Computed density of states near the Fermi level, Fermi velocity, density and mean nearest-neighbour distance across crystals that contain cadmium

Below are 9 crystals that contain cadmium. For each, the table gives density of states near the Fermi level, Fermi velocity, density and mean nearest-neighbour distance, calculated with revTPSS in VASP 6.6.1.

```
crystal,structure,DOS within 0.2 eV of the Fermi level (states/eV per atom),mean Fermi velocity (×10⁵ m/s),density (g/cm³),mean nearest-neighbour distance (Å)
CdNiPt2,C2/m,1.01,3.253,15.8,2.6797
CdSe,rock salt,0.27,3.494,6.9,2.8384
MnCdTeSe,P3m1,0.17,3.005,6.6,2.8142
CdSiN2,R-3m,0.20,2.404,4.5,1.8045
ScCdAg2,Heusler,0.62,5.273,8.4,2.8849
Cd2Ge,antifluorite,0.23,9.536,7.4,2.7833
LaCd,CsCl type,1.27,3.274,7.2,3.3559
CdTe,rock salt,0.39,5.446,7.2,3.0210
CdSnAs2,R-3m,0.55,7.540,7.0,2.8181
```

Crystals with a higher density of states near the Fermi level mostly have a higher density as well. The trend is not strict. CdSnAs2 goes against this. Its density of states near the Fermi level is higher than that of Cd2Ge, 0.55 states/eV per atom against 0.23 states/eV per atom. Yet its density is lower: 7.0 g/cm³ against 7.4 g/cm³. Another case goes against the trend. Compare LaCd with ScCdAg2. For density of states near the Fermi level, LaCd leads with 1.27 states/eV per atom, while ScCdAg2 has 0.62 states/eV per atom. For density, the order does not follow: LaCd has 7.2 g/cm³, ScCdAg2 has 8.4 g/cm³, so the value for LaCd is lower. Density spans from 4.5 g/cm³ for CdSiN2 to 15.8 g/cm³ for CdNiPt2. So CdNiPt2 has the highest density and CdSiN2 the lowest density.